This table gives calculated band gap and mean nearest-neighbour distance for 9 crystals that contain chlorine. The calculations used PBE+D3(BJ) and were run in GPAW 26.7.0.

| crystal | structure | band gap (eV) | mean nearest-neighbour distance (Å) |
|---|---|---|---|
| NaCl | rock salt | 5.25 | 2.7880 |
| TaNbCl8 | C2 | 0.99 | 2.3713 |
| MgZnCl4 | C2/m | 4.40 | 2.4762 |
| AsCl5 | P2_1/c | 1.32 | 2.2044 |
| Bi4AsTe4Cl | C2/m | 0.00 | 3.0336 |
| SbI3Cl3F5 | P1 | 1.42 | 2.1393 |
| Sb2I3Cl3 | P31m | 2.19 | 2.8234 |
| SbAsP2Cl2 | P-6m2 | 0.00 | 2.6393 |
| ZrCl2 | R3m | 0.82 | 2.5874 |

Knowing the band gap of a crystal in this table gives little indication of its mean nearest-neighbour distance. Of the crystals listed, Bi4AsTe4Cl has the largest mean nearest-neighbour distance, at 3.0336 Å, and SbI3Cl3F5 has the smallest, at 2.1393 Å.